This table lists the work function and surface energy of 17 films that contain lead, calculated with PBEsol in GPAW.

\begin{tabular}{lrrrr}
\hline
crystal & crystal structure & film & work function (eV) & surface energy (J/m²) \\
\hline
MoPb2(0001) & P6\_422 & 10.1 Å & 3.755 & 0.232 \\
SnPb2TeSe2(010) & Immm & 19.6 Å & 4.049 & 0.413 \\
NaPb(110) & P4/mmm & 7.1 Å & 3.176 & 0.441 \\
Pb6SeS5(100) & C2/m & 18.9 Å & 4.221 & 0.491 \\
SnPb(100) & Pmma & 9.5 Å & 3.985 & 0.501 \\
Pb3Te2Se(001) & Immm & 6.7 Å & 4.577 & 0.501 \\
Pb2TeSe(11-20) & R-3m & 6.7 Å & 4.460 & 0.538 \\
NaAuPb(110) & Fmmm & 4.9 Å & 3.522 & 0.541 \\
PbS(110) & rock salt & 14.6 Å & 4.116 & 0.597 \\
AgSnPb(110) & Fmmm & 7.4 Å & 3.998 & 0.624 \\
PtPb4(001) & Ccce & 13.3 Å & 3.972 & 0.638 \\
Li2AgPb(110) & F-43m & 9.4 Å & 4.050 & 0.713 \\
PtPb(10-10) & NiAs type & 11.2 Å & 4.121 & 0.772 \\
Si3Ge3PbC(010) & Cm & 7.7 Å & 3.890 & 0.827 \\
SiGePbC(11-20) & R3m & 7.6 Å & 4.291 & 0.922 \\
RuPb2(100) & rutile & 16.8 Å & 3.979 & 1.073 \\
Sc3Pb(100) & I4/mmm & 6.5 Å & 3.497 & 1.249 \\
\hline
\end{tabular}

No systematic connection between the work function and the surface energy is apparent in these data.